Results for crystals with the cubic perovskite structure: densities of states near the Fermi level

Below, the densities of states near the Fermi level are listed for 15 crystals with the cubic perovskite structure. These values were obtained from calculations with LDA in FLEUR. Structural relaxation had been carried out beforehand with r2SCAN. The mean atomic mass in the table was not calculated but follows from the formula of each crystal.

```
crystal,DOS within 0.2 eV of the Fermi level (states/eV per atom),mean atomic mass (u)
BaTaO3,0.23,73.3
LaCuO3,0.23,50.1
LaNbO3,0.49,56.0
VAlO3,0.60,25.2
KCdI3,0.39,106.4
TaClF3,0.35,54.7
SrNbO3,0.24,45.7
SrVO3,0.33,37.3
KNbSe3,0.51,73.8
NbPbO3,0.41,69.6
BaPbO3,0.42,78.5
BaNbO3,0.25,55.6
BaGeO3,0.20,51.6
NaSbO3,0.17,38.5
CsGaCl3,0.18,61.8
```

Within this table, the density of states near the Fermi level gives no clear indication of the mean atomic mass. The density of states near the Fermi level is highest for VAlO3 (0.60 states/eV per atom) and lowest for NaSbO3 (0.17 states/eV per atom).